Point defects in crystals that contain tin compared by distance to the site's neighbours and density of states near the Fermi level

The following table collects calculated distance to the site's neighbours and density of states near the Fermi level for 6 point defects in crystals that contain tin. We obtain them with TPSS in VASP.

```
crystal,crystal structure,defect,mean distance to neighbours (Å),DOS within 0.4 eV of the Fermi level (states/eV per atom)
SnSb,rock salt,"Bi-doped, cell of 32 atoms",3.13,0.486
NiSnSb2,R3m,"In-doped, cell of 28 atoms",3.08,0.486
AgAuPd2Sn2,P-3m1,"Hg-doped, cell of 36 atoms",3.04,0.309
CuAg4AuSn4,Pm,12.5% Pb,3.03,0.341
Cu3Ag3Sn2,Pm,16.7% Cd,2.96,0.250
Ag3Sn,Pmmn,16.7% Zn,2.96,0.267
```

The distance to the site's neighbours and the density of states near the Fermi level tend to rise together: a larger distance to the site's neighbours usually comes with a higher density of states near the Fermi level. Hg-doped AgAuPd2Sn2 runs against this tendency: its distance to the site's neighbours is larger than that of CuAg4AuSn4 with 12.5% Pb (3.04 Å against 3.03 Å), yet its density of states near the Fermi level is lower (0.309 states/eV per atom against 0.341 states/eV per atom).